# Exercise: density, degree of spin polarisation near the Fermi level and volume per atom across crystals that contain cobalt

Here 9 crystals that contain cobalt are compared by their density, degree of spin polarisation near the Fermi level and volume per atom, each value calculated with TM as implemented in VASP 6.6.1.

<table>
<tr><th>crystal</th><th>structure</th><th>density (g/cm³)</th><th>degree of spin polarisation (%)</th><th>volume per atom (Å³)</th></tr>
<tr><td>MnAlCo2</td><td>Heusler</td><td>7.423</td><td>86</td><td>11.172</td></tr>
<tr><td>NbAlCo2</td><td>Heusler</td><td>7.647</td><td>100</td><td>12.907</td></tr>
<tr><td>MnCo2Si</td><td>Heusler</td><td>7.716</td><td>100</td><td>10.808</td></tr>
<tr><td>FeCo</td><td>CsCl type</td><td>8.563</td><td>55</td><td>11.129</td></tr>
<tr><td>CoNi</td><td>CsCl type</td><td>9.130</td><td>78</td><td>10.697</td></tr>
<tr><td>CoCu</td><td>CsCl type</td><td>9.322</td><td>61</td><td>10.909</td></tr>
<tr><td>Fe2CoSn</td><td>F-43m</td><td>9.326</td><td>28</td><td>12.879</td></tr>
<tr><td>NbCo2Pt</td><td>Heusler</td><td>12.530</td><td>23</td><td>13.446</td></tr>
<tr><td>NbCo2Ir</td><td>Heusler</td><td>12.581</td><td>25</td><td>13.298</td></tr>
</table>

As a rule, though not without exceptions, a higher degree of spin polarisation near the Fermi level goes with a lower density in this table. Compare MnCo2Si with MnAlCo2. With 100 % against 86 %, MnCo2Si has the higher degree of spin polarisation near the Fermi level, and still its density is higher: 7.716 g/cm³ against 7.423 g/cm³.